# Computed distance to the site's neighbours and change in volume per atom of point defects in crystals that contain gallium

Calculations with tblite at the GFN1-xTB level supply the distance to the site's neighbours and change in volume per atom of the 11 point defects in crystals that contain gallium assembled in the table.

<table>
<tr><th>crystal</th><th>crystal structure</th><th>defect</th><th>mean distance to neighbours (Å)</th><th>change in volume (%)</th></tr>
<tr><td>Al5GaAs2P4</td><td>Cm</td><td>25% C</td><td>2.12</td><td>-7.18</td></tr>
<tr><td>Ga5As4P</td><td>I-4</td><td>Be-doped, cell of 30 atoms</td><td>2.32</td><td>-2.91</td></tr>
<tr><td>GaAlAs2</td><td>R3m</td><td>P-doped, cell of 28 atoms</td><td>2.39</td><td>-0.40</td></tr>
<tr><td>GaAs</td><td>I-4m2</td><td>12.5% Si, −2% biaxial strain in the (001) plane</td><td>2.38</td><td>0.83</td></tr>
<tr><td>AlGaInAs3</td><td>P3m1</td><td>Hg-doped, cell of 24 atoms</td><td>2.62</td><td>0.94</td></tr>
<tr><td>Ga5SbAs2P2</td><td>R3m</td><td>Hg-doped, cell of 30 atoms</td><td>2.70</td><td>1.16</td></tr>
<tr><td>GaIn3P4</td><td>R3m</td><td>Pb-doped, cell of 32 atoms</td><td>2.62</td><td>1.28</td></tr>
<tr><td>Al4GaP5</td><td>R3m</td><td>In-doped, cell of 30 atoms</td><td>2.63</td><td>1.36</td></tr>
<tr><td>GaIn2As2P</td><td>P3m1</td><td>Pb-doped, cell of 24 atoms</td><td>2.69</td><td>2.03</td></tr>
<tr><td>Ga3AlAs4</td><td>P3m1</td><td>Hg-doped, cell of 32 atoms</td><td>2.66</td><td>2.04</td></tr>
<tr><td>AlGa3As3P</td><td>Amm2</td><td>16.7% Cd</td><td>2.62</td><td>2.56</td></tr>
</table>

On the whole, the distance to the site's neighbours and the change in volume per atom rise together: where the distance to the site's neighbours is larger, the change in volume per atom is usually larger too. A counterexample is provided by Hg-doped Ga5SbAs2P2, whose distance to the site's neighbours is larger than that of AlGa3As3P with 16.7% Cd (2.70 Å against 2.62 Å) while its change in volume per atom is smaller (1.16 % against 2.56 %). Averaged over the 3 crystals that contain indium, the distance to the site's neighbours is 2.64 Å, while the other crystals average 2.48 Å.